Calculations with TM in VASP 6.6.1 provided the maximum atomic spin moment and density of states near the Fermi level of the 9 crystals of two elements listed here. The crystal structures were relaxed beforehand with PBEsol.

| crystal | max. spin moment of an atom (μB) | DOS within 0.2 eV of the Fermi level (states/eV per atom) |
|---|---|---|
| FeGe (P6/mmm) | 1.47 | 0.67 |
| FeSn (P6/mmm) | 1.99 | 0.67 |
| CrB2 (P6/mmm) | 1.40 | 0.66 |
| Fe3Sn (P6_3/mmc) | 2.30 | 0.60 |
| FePb (P6/mmm) | 2.37 | 0.57 |
| CoNi (P4/mmm) | 1.77 | 0.83 |
| Co3Mo (P6_3/mmc) | 0.42 | 0.66 |
| FeSi (P6/mmm) | 1.27 | 0.61 |
| Mn3Ge (Cu3Au type) | 1.78 | 1.03 |

Within this set, knowing the maximum atomic spin moment of a crystal says little about its density of states near the Fermi level. Along FeSi 0.61 states/eV per atom, FeGe 0.67 states/eV per atom, FeSn 0.67 states/eV per atom, FePb 0.57 states/eV per atom, where a single element moves down its group, the density of states near the Fermi level goes up at some steps and down at others.